## Films with (100) faces that contain nitrogen: work function, surface energy, mean nearest-neighbour distance and density of states near the Fermi level

Below are 8 films with (100) faces that contain nitrogen with their work function, surface energy, mean nearest-neighbour distance and density of states near the Fermi level, each calculated with PBEsol using the unnamed plane-wave code.

```
crystal          crystal structure    film  work function (eV)  surface energy (J/m²)  mean nearest-neighbour distance (Å)  DOS within 0.2 eV of the Fermi level (states/eV per atom)
Hf4N3(100)                  I4/mmm  11.2 Å                 2.9                   1.77                               2.1946                                                      0.477
TiTa2Nb2N5(100)               C2/m  13.9 Å                 3.3                   1.93                               2.0919                                                      0.390
Ti5NbN6(100)                  C2/m  13.5 Å                 3.4                   2.86                               2.0612                                                      0.395
Ti3CN2(100)                   C2/m   4.5 Å                 3.8                   3.69                               2.0556                                                      0.442
ZrTiN(100)                    Cmmm   3.5 Å                 3.8                   2.21                               2.1014                                                      0.756
TaNb3N4(100)                  Imm2   5.9 Å                 3.9                   2.89                               2.0617                                                      0.674
Zr3Hf2N5(100)                 C2/m  13.9 Å                 4.0                   2.89                               2.1667                                                      0.327
Ti4MoN5(100)                  C2/m   4.3 Å                 4.0                   3.07                               1.9347                                                      0.671
```

As a rule, a higher surface energy goes with a smaller mean nearest-neighbour distance in this table. Zr3Hf2N5(100) runs against this: its surface energy is higher than that of TiTa2Nb2N5(100) (2.89 J/m² against 1.93 J/m²), but its mean nearest-neighbour distance is larger (2.1667 Å against 2.0919 Å). The largest mean nearest-neighbour distance belongs to Hf4N3(100), the smallest to Ti4MoN5(100).